## Computed mean nearest-neighbour distance and ionisation energy across sheets that contain tin

This table covers 9 sheets that contain tin. It shows mean nearest-neighbour distance and ionisation energy. Each value is an r2SCAN+rVV10 result from the unnamed code.

| crystal | form | mean nearest-neighbour distance (Å) | ionisation energy (eV) |
|---|---|---|---|
| TiSnS4 | 2 layers | 2.4685 | 6.75 |
| ZrSnS4 | 5 layers | 2.5558 | 6.83 |
| Zr3SnS8 | 3 layers | 2.5690 | 6.86 |
| SnS2 | 2 layers | 2.5703 | 7.09 |
| SnS | 2 layers | 2.5973 | 4.56 |
| ZrTiSnSe6 | single layer | 2.6037 | 5.99 |
| SnSeS | single layer | 2.6257 | 6.49 |
| Sn3Se3S | single layer | 2.6423 | 5.05 |
| SnTe | 3 layers | 2.9209 | 4.31 |

At the top of the range is SnTe, with the largest mean nearest-neighbour distance: 2.9209 Å. At the bottom is TiSnS4, with 2.4685 Å. In most cases, the mean nearest-neighbour distance is smaller when the ionisation energy is higher. This is a tendency, not a law. SnS2 goes against this. Its ionisation energy is higher than that of TiSnS4, 7.09 eV against 6.75 eV. Yet its mean nearest-neighbour distance is larger: 2.5703 Å against 2.4685 Å. Look also at SnSeS and SnS. With 6.49 eV, SnSeS has the higher ionisation energy of the two, while SnS has 4.56 eV. In mean nearest-neighbour distance, though, SnSeS comes out larger, with 2.6257 Å against 2.5973 Å for SnS.